This table holds calculated Poisson's ratio, volume per atom and elastic constant C12 for 18 crystals that contain antimony. The method is PET-OMat-S, and the program is UPET 0.3.1.

```json
[
  {"crystal": "LaZnAuSb2", "structure": "P3m1", "Poisson's ratio": 0.29, "volume per atom (Å³)": 28.49, "C12 (GPa)": 34},
  {"crystal": "Rb3SbSe4", "structure": "I-42m", "Poisson's ratio": 0.42, "volume per atom (Å³)": 48.74, "C12 (GPa)": 10},
  {"crystal": "AlCdSbS", "structure": "R3m", "Poisson's ratio": 0.30, "volume per atom (Å³)": 28.13, "C12 (GPa)": 32},
  {"crystal": "NaFe2Sb2", "structure": "I4/mmm", "Poisson's ratio": 0.35, "volume per atom (Å³)": 21.22, "C12 (GPa)": 38},
  {"crystal": "Ba2TaSbO6", "structure": "P4/mmm", "Poisson's ratio": 0.28, "volume per atom (Å³)": 15.57, "C12 (GPa)": 72},
  {"crystal": "Ga4SbAs3", "structure": "P6_3mc", "Poisson's ratio": 0.23, "volume per atom (Å³)": 25.32, "C12 (GPa)": 34},
  {"crystal": "Al5GaSb3As3", "structure": "P3m1", "Poisson's ratio": 0.26, "volume per atom (Å³)": 26.88, "C12 (GPa)": 34},
  {"crystal": "FeSbO3", "structure": "R3m", "Poisson's ratio": 0.37, "volume per atom (Å³)": 13.79, "C12 (GPa)": 81},
  {"crystal": "In5Sb2As2P", "structure": "R3m", "Poisson's ratio": 0.29, "volume per atom (Å³)": 31.71, "C12 (GPa)": 29},
  {"crystal": "Al2AgSn2Sb", "structure": "P-6m2", "Poisson's ratio": 0.44, "volume per atom (Å³)": 23.18, "C12 (GPa)": 64},
  {"crystal": "Al3SbPN", "structure": "P3m1", "Poisson's ratio": 0.34, "volume per atom (Å³)": 19.40, "C12 (GPa)": 50},
  {"crystal": "LaAuSb2", "structure": "P4/nmm", "Poisson's ratio": 0.30, "volume per atom (Å³)": 26.46, "C12 (GPa)": 39},
  {"crystal": "AlIn2Sb2P", "structure": "I-4m2", "Poisson's ratio": 0.28, "volume per atom (Å³)": 30.88, "C12 (GPa)": 20},
  {"crystal": "Ce2GaSb4As", "structure": "I4mm", "Poisson's ratio": 0.34, "volume per atom (Å³)": 25.01, "C12 (GPa)": 63},
  {"crystal": "Al2Ga2InSb5", "structure": "R3m", "Poisson's ratio": 0.26, "volume per atom (Å³)": 31.37, "C12 (GPa)": 26},
  {"crystal": "Nb8Ni2SiSb", "structure": "P422", "Poisson's ratio": 0.32, "volume per atom (Å³)": 17.12, "C12 (GPa)": 136},
  {"crystal": "CaRu4Sb12", "structure": "Im-3", "Poisson's ratio": 0.30, "volume per atom (Å³)": 24.39, "C12 (GPa)": 50},
  {"crystal": "Au5Sb", "structure": "R32", "Poisson's ratio": 0.43, "volume per atom (Å³)": 19.17, "C12 (GPa)": 99}
]
```

The elastic constant C12 is highest for Nb8Ni2SiSb, at 136 GPa, and lowest for Rb3SbSe4, at 10 GPa. As elastic constant C12 rises, volume per atom mostly falls. Compare Ce2GaSb4As with NaFe2Sb2. With 63 GPa, Ce2GaSb4As has the higher elastic constant C12 (against 38 GPa), yet its volume per atom of 25.01 Å³ is larger than the 21.22 Å³ of NaFe2Sb2. Mean elastic constant C12: 25 GPa for the 3 crystals that contain indium, 56 GPa for the rest.